The values in the following table, the densities of states near the Fermi level of 8 crystals that contain niobium, were obtained from LDA calculations in FLEUR. The calculations use crystal structures that had already been relaxed with another method, PBEsol. The mean atomic mass needs no calculation of the crystal, since it follows from the formula alone.

| crystal | structure | mean atomic mass (u) | DOS within 0.2 eV of the Fermi level (states/eV per atom) |
|---|---|---|---|
| NbW | Cmmm | 138.4 | 0.59 |
| Ta3NbC4 | Cmmm | 85.5 | 0.33 |
| TaNbCo4 | F-43m | 84.9 | 1.54 |
| TaNbP2 | P-3m1 | 84.0 | 0.50 |
| TiNbPb2O6 | P4/mmm | 65.1 | 0.24 |
| Nb3MoN4 | P-6m2 | 53.8 | 0.28 |
| TiNb2N3 | P-6m2 | 45.9 | 0.39 |
| CaNbO3 | cubic perovskite | 36.2 | 0.23 |

The mean atomic mass and the density of states near the Fermi level largely go together: a higher mean atomic mass usually comes with a higher density of states near the Fermi level. Ta3NbC4 and TaNbP2 provide a counterexample. The mean atomic mass of Ta3NbC4 is higher (85.5 u against 84.0 u), but the density of states near the Fermi level of Ta3NbC4 is lower (0.33 states/eV per atom against 0.50 states/eV per atom). The comparison of TiNbPb2O6 and TiNb2N3 gives one more exception, because TiNbPb2O6 has the higher mean atomic mass (65.1 u against 45.9 u) and still a density of states near the Fermi level that is lower, namely 0.24 states/eV per atom for TiNbPb2O6 compared with 0.39 states/eV per atom for TiNb2N3.